This table brings together the distance to the site's neighbours and substitution energy of 17 point defects in crystals that contain ruthenium. The numbers come from calculations with MACE-MPA-0 in MACE.

| crystal | crystal structure | defect | mean distance to neighbours (Å) | substitution energy (eV) |
|---|---|---|---|---|
| AlRuO4 | P2_1/c | N-doped, cell of 36 atoms | 2.0144 | 3.945 |
| Sr2RuO4 | I4/mmm | N-doped, cell of 35 atoms | 1.8476 | 3.865 |
| Al3Ru2 | I4/mmm | Hg-doped, cell of 25 atoms | 2.8683 | 2.829 |
| Ta3Ru | P4/mmm | Ag-doped, cell of 32 atoms | 2.8292 | 2.357 |
| Ti4NbRu5 | P4/m | Mo-doped, cell of 30 atoms | 2.7021 | 2.239 |
| LaRu2P2 | I4/mmm | Te-doped, cell of 25 atoms | 2.6237 | 1.599 |
| Al4CuRu | P4/nmm | Mn-doped, cell of 24 atoms | 2.5619 | 1.493 |
| NbAlRu2 | Heusler | Fe-doped, cell of 32 atoms | 2.6434 | 0.729 |
| TiAlRu2 | Heusler | Mn-doped, cell of 32 atoms | 2.6724 | 0.700 |
| PtRu2 | R32 | Pd-doped, cell of 24 atoms | 2.7542 | 0.525 |
| MnRu2Sb | Heusler | Fe-doped, cell of 32 atoms | 2.6900 | 0.464 |
| Al2Ru | P4/mmm | Ga-doped, cell of 24 atoms | 2.7776 | 0.302 |
| Ru4Si3Ge | R3 | Co-doped, cell of 32 atoms | 2.6825 | 0.275 |
| Ta4Ru3W | I4/mmm | Nb-doped, cell of 32 atoms | 2.7719 | 0.230 |
| TaNbRu2 | P4/mmm | Zr-doped, cell of 32 atoms | 2.7450 | -0.136 |
| V15Ru | Pm-3m | Fe-doped, cell of 32 atoms | 2.5608 | -0.260 |
| IrRuO4 | P-42_1m | Al-doped, cell of 24 atoms | 1.9411 | -4.059 |

We see no clear connection between the substitution energy and the distance to the site's neighbours across these crystals. N-doped AlRuO4 stands out with the highest substitution energy in the table (3.945 eV), and Al-doped IrRuO4 has the lowest substitution energy (-4.059 eV).